**Calculated electron affinity and surface energy of films with (100) faces**

This table gives electron affinity and surface energy for 20 films with (100) faces. None of these values are measured. They come from PBE calculations carried out in VASP.

\begin{tabular}{lrrrr}
\hline
crystal & crystal structure & film & electron affinity (eV) & surface energy (J/m²) \\
\hline
Si3C(100) & Fmm2 & 8.5 Å & 4.465 & 1.160 \\
In2SeS(100) & Pmn2\_1 & 4.1 Å & 4.470 & 0.189 \\
AlGaS3(100) & C2/m & 22.7 Å & 4.636 & 0.166 \\
YSc2InN4(100) & I-4m2 & 11.7 Å & 2.856 & 0.905 \\
Y2ScInN4(100) & I4/mmm & 7.2 Å & 3.226 & 0.882 \\
Al2GaInN4(100) & I-4 & 11.5 Å & 4.368 & 2.418 \\
In5As2P3(100) & I-4m2 & 8.6 Å & 4.073 & 0.512 \\
TiO2(100) & rutile & 4.6 Å & 4.787 & 0.561 \\
Na4AgCl5(100) & Immm & 6.0 Å & 3.486 & 0.327 \\
Ga5SbP4(100) & Imm2 & 8.0 Å & 3.982 & 0.612 \\
InTe(100) & I4/mcm & 4.3 Å & 4.345 & 0.146 \\
CsLiTeO4(100) & I-4 & 15.1 Å & 4.159 & 0.229 \\
GaAlAs2(100) & Pmn2\_1 & 8.1 Å & 3.806 & 0.549 \\
MgZnO2(100) & Ama2 & 14.8 Å & 3.799 & 1.278 \\
Cd3Br4F2(100) & I4/mmm & 8.1 Å & 4.901 & 0.061 \\
CdSb2(100) & Pna2\_1 & 17.0 Å & 3.628 & 0.193 \\
HfSnO4(100) & P-42\_1m & 7.3 Å & 5.491 & 1.181 \\
Rb2S3(100) & Cmc2\_1 & 11.3 Å & 3.041 & 0.195 \\
BaZnPF(100) & P4/nmm & 4.2 Å & 2.853 & 0.556 \\
Y2Si3N4O3(100) & P-42\_1m & 3.8 Å & 2.489 & 1.671 \\
\hline
\end{tabular}

HfSnO4(100) has the largest electron affinity in the table (5.491 eV), and Y2Si3N4O3(100) the smallest (2.489 eV). The surface energy and the electron affinity do not appear to be related in any clear way for these crystals. The 3 crystals that contain yttrium have a mean electron affinity of 2.857 eV, compared with 4.135 eV for the others. Compare TiO2(100) and BaZnPF(100). Their surface energies are almost equal, 0.561 J/m² and 0.556 J/m², while the electron affinity is 4.787 eV for TiO2(100) and 2.853 eV for BaZnPF(100).